Values of ionisation energy, electron affinity and band gap for 13 films with (010) faces that contain oxygen are given below. They were calculated with CP2K at the PBE level. Before these calculations, all structures had been relaxed with PBEsol.

```
crystal,crystal structure,film,ionisation energy (eV),electron affinity (eV),band gap (eV)
GeSnO4(010),Cmmm,13.1 Å,7.6,6.8,0.87
ZrGeO4(010),Cmmm,13.4 Å,7.4,6.3,1.12
SnSiO4(010),Cmmm,12.9 Å,7.2,5.7,1.56
GaBSO2(010),Ima2,9.0 Å,6.2,5.1,1.10
Si2As2O(010),Cmc2_1,12.6 Å,5.1,4.6,0.54
MgZnO2(010),C2/m,6.0 Å,5.0,4.0,0.99
Mg3Cd2O5(010),Immm,6.7 Å,5.0,3.4,1.65
Mg2CdO3(010),Immm,8.9 Å,4.9,3.1,1.89
YNbO4(010),C2/c,5.5 Å,7.0,3.0,4.08
AlHO2(010),Pnma,7.1 Å,6.6,2.6,3.94
KY2AgO4(010),C2/m,8.6 Å,4.3,1.8,2.49
LiYO2(010),P2_1/c,9.1 Å,4.6,1.6,3.04
ZrO2(010),P2_1/c,5.2 Å,3.8,1.5,2.29
```

Crystals with a larger electron affinity mostly have a higher ionisation energy as well. The tendency does not hold for MgZnO2(010) and AlHO2(010). Here MgZnO2(010) has the larger electron affinity, 4.0 eV against 2.6 eV, but a lower ionisation energy, 5.0 eV against 6.6 eV. Another case is Si2As2O(010) compared with YNbO4(010). Si2As2O(010) has the larger electron affinity of the two, 4.6 eV, while YNbO4(010) has 3.0 eV. However, the ionisation energy of Si2As2O(010) is 5.1 eV, which is lower than the value for YNbO4(010), 7.0 eV. The ionisation energy ranges from 3.8 eV for ZrO2(010) to 7.6 eV for GeSnO4(010).